The following table gathers the electron affinity, minimum direct gap and ionisation energy of 8 films that contain oxygen. All values come from calculations with PBE+D4, carried out in CP2K 2026.2. The starting point for these calculations was a set of structures already relaxed with PBEsol.

| crystal | crystal structure | film | electron affinity (eV) | minimum direct gap (eV) | ionisation energy (eV) |
|---|---|---|---|---|---|
| AlBiO3(11-20) | R3c | 5.4 Å | 2.0 | 2.54 | 4.33 |
| Li2HIO(001) | Pnma | 13.0 Å | 1.9 | 3.90 | 5.80 |
| KLaC2O6(010) | Cm | 5.2 Å | 2.1 | 4.18 | 6.24 |
| Cs2BrClO6(010) | Cm | 6.4 Å | 2.1 | 4.35 | 6.41 |
| Si2N2O(010) | Cmc2_1 | 8.3 Å | 3.6 | 3.09 | 6.57 |
| Ga2O3(100) | C2/m | 6.0 Å | 4.8 | 2.28 | 7.04 |
| CaSb2O6(11-20) | P-31m | 5.3 Å | 5.5 | 1.75 | 7.20 |
| SiO2(101) | rutile | 4.5 Å | 2.1 | 5.71 | 7.80 |

The ionisation energy is highest for SiO2(101), where it reaches 7.80 eV, and lowest for AlBiO3(11-20), where it comes to 4.33 eV. On the whole, crystals with a higher ionisation energy also tend to have a larger electron affinity, although the trend is not without exceptions. Looking closely, SiO2(101) and Si2N2O(010) do not fit the pattern. The ionisation energy is 7.80 eV for SiO2(101) and 6.57 eV for Si2N2O(010), while the electron affinity is 2.1 eV for SiO2(101) and 3.6 eV for Si2N2O(010), so the electron affinity of SiO2(101) is smaller.